## Crystals that contain titanium: density and electronic permittivity

This table covers density and electronic permittivity for 8 crystals that contain titanium. The numbers come from calculations. They were run in VASP with PBE.

| crystal | structure | density (g/cm³) | electronic relative permittivity |
|---|---|---|---|
| PbTiO3 | I4/mcm | 8.054 | 8.540 |
| ZrTiGe2O6 | P4mm | 4.558 | 5.718 |
| Sr3HfTi2O9 | P-3m1 | 5.861 | 5.522 |
| Ba2TiSnO6 | Fm-3m | 6.428 | 5.334 |
| Zr2HfTiO8 | C222 | 5.402 | 4.835 |
| NaLi2TiCuSe4 | P-42m | 3.391 | 4.728 |
| Ca2ZrTiO6 | P4mm | 3.819 | 4.415 |
| TiGeO4 | F-43m | 2.207 | 2.655 |

The top value of the electronic permittivity belongs to PbTiO3: 8.540. The bottom value belongs to TiGeO4: 2.655. The electronic permittivity tends to follow the density. Crystals whose density is higher mostly have an electronic permittivity that is higher. Not every pair fits. Ba2TiSnO6 has the higher density, 6.428 g/cm³ compared with 4.558 g/cm³ for ZrTiGe2O6. Its electronic permittivity, 5.334, is lower than the 5.718 of ZrTiGe2O6.

PBE usually gives volumes slightly larger than measured. So its densities come out slightly too low.